**Table of degree of spin polarisation near the Fermi level and Fermi velocity: crystals of two elements**

This table holds calculated degree of spin polarisation near the Fermi level and Fermi velocity for 8 crystals of two elements. The method is vdW-DF, and the program is SIESTA. Structures were relaxed beforehand with PBE.

```
crystal,degree of spin polarisation (%),mean Fermi velocity (×10⁵ m/s)
MnCo3 (Pmmm),5,1.972
CrNi3 (R-3m),19,2.363
CrCo3 (R-3m),26,2.592
NiPd (R-3m),80,2.758
FePd3 (Cu3Au type),51,2.773
FePd3 (Fm-3m),55,3.039
CoCu (WC type),67,3.253
MnNi (P4/mmm),63,3.424
```

Of all entries, NiPd has the highest degree of spin polarisation near the Fermi level (80 %) and MnCo3 the lowest (5 %). By and large, the crystals with the higher degree of spin polarisation near the Fermi level are also those with the higher Fermi velocity. NiPd and FePd3 (Fm-3m) break the pattern. The degree of spin polarisation near the Fermi level of NiPd is higher (80 % against 55 %), but its Fermi velocity is lower (2.758 ×10⁵ m/s against 3.039 ×10⁵ m/s). Averaged over the 3 crystals that contain palladium, the degree of spin polarisation near the Fermi level is 62 %. Over the remaining crystals it is 36 %.